### The band gaps of crystals of space group R3

Calculations with PBE0@PBE in GPAW yield the band gaps of the 13 crystals of space group R3 in the table. The geometries come from an earlier relaxation with r2SCAN. The mean atomic mass comes from the formula, not from the calculations.

```
crystal     mean atomic mass (u)  band gap (eV)
Ag6SbPS6                    70.9            2.5
K6NbSbSe8                   67.6            3.1
CsHgAs3O6                   59.5            3.5
AlGaIn2S6                   51.9            2.5
AlGa3S6                     42.9            2.7
MgCdGeSnO6                  42.4            4.0
MgZrCdGeO6                  39.7            5.5
Mg2HfGeO6                   39.6            6.6
ZnCdSiGeO6                  37.4            5.0
KNaNb2O6                    34.4            4.9
Al2GaInO6                   33.5            5.7
NaLiNb2O6                   31.2            5.9
Li2SbAsO6                   30.7            5.9
```

On the whole, the band gap falls as the mean atomic mass rises, though not in every case. A counterexample is Mg2HfGeO6, whose mean atomic mass of 39.6 u is higher than the 33.5 u of Al2GaInO6, while its band gap, 6.6 eV, is larger than the 5.7 eV found for Al2GaInO6. A further exception is K6NbSbSe8. Its mean atomic mass of 67.6 u is higher than that of AlGaIn2S6 (51.9 u), yet its band gap of 3.1 eV is larger than the 2.5 eV of AlGaIn2S6.